### Calculated maximum atomic spin moment and gap between filled and empty levels for point defects in crystals that contain oxygen

The table below gives maximum atomic spin moment and gap between filled and empty levels for 10 point defects in crystals that contain oxygen, all calculated with HSE06@PBE using GPAW. I used structures that had already been relaxed with PBE.

| crystal | crystal structure | defect | max. spin moment of an atom (μB) | gap between filled and empty levels (eV) |
|---|---|---|---|---|
| HfSn3O8 | C2/m | 12.5% N | 0.314 | 2.9 |
| SiO2 | C2 | 12.5% Ga | 0.154 | 0.5 |
| ZrO2 | C2/m | 12.5% Y | 0.294 | 1.7 |
| LaYGeO5 | Pc | As-doped, cell of 32 atoms | 0.260 | 1.4 |
| HfO2 | P2_1/c | W-doped, cell of 24 atoms | 1.346 | 2.4 |
| CsRbCl2O6 | R3m | Cl vacancy (site 2 of 2), cell of 29 atoms | 0.266 | 3.3 |
| SnSiO4 | C222_1 | H interstitial, cell of 25 atoms | 0.258 | 1.3 |
| In2Ge2O7 | C2/m | 14.3% N | 0.295 | 2.2 |
| ZrHfO4 | P-4m2 | Hf vacancy, cell of 23 atoms | 0.418 | 1.6 |
| SiGeO4 | P2_1 | B-doped, cell of 24 atoms | 0.188 | 1.2 |

Gap between filled and empty levels ranges from 0.5 eV for SiO2 with 12.5% Ga up to 3.3 eV for the Cl vacancy in CsRbCl2O6. On the whole, maximum atomic spin moment rises with gap between filled and empty levels in this table, with some exceptions. One exception is the Cl vacancy in CsRbCl2O6: its gap between filled and empty levels is larger than that of the Hf vacancy in ZrHfO4 (3.3 eV against 1.6 eV), yet its maximum atomic spin moment is smaller (0.266 μB against 0.418 μB). For the crystals that contain silicon, 3 in all, the gap between filled and empty levels averages 1.0 eV. For the remaining ones it averages 2.2 eV.